Calculated Debye temperature and shear modulus for crystals of space group Pm-3m

This table covers 13 crystals of space group Pm-3m. Their Debye temperature and shear modulus come from LDA calculations run in GPAW. The mean atomic mass column is derived from each formula rather than computed.

```
crystal   mean atomic mass (u)  elastic Debye temperature (K)  shear modulus (GPa)
Hg3PbF8                     80                         218.22                23.03
Mg3PbS4                     51                         396.09                45.31
TiIn3N4                     56                         499.45                92.77
CsLi3Br4                    59                         182.46                 9.54
Y4PS3                       60                         430.16                62.19
Mg3ZnO4                     25                         804.01               119.55
Sc4SbAs3                    66                         382.53                53.51
Sc4Sb3As                    78                         323.92                43.50
Ti3InN4                     39                         760.31               160.26
Y4P3S                       60                         452.87                68.24
Ca3AsCl3                    43                         364.54                29.80
Ca3PCl3                     37                         403.58                31.54
LaSc3P4                     50                         456.22                58.06
```

Of all entries, Ti3InN4 reaches the highest shear modulus (160.26 GPa) and CsLi3Br4 the lowest (9.54 GPa). In most pairs, the crystal with the higher shear modulus also has the higher Debye temperature. Sc4SbAs3 and Ca3PCl3 run against this tendency: Sc4SbAs3 has the higher shear modulus (53.51 GPa against 31.54 GPa), yet its Debye temperature is lower, 382.53 K against 403.58 K.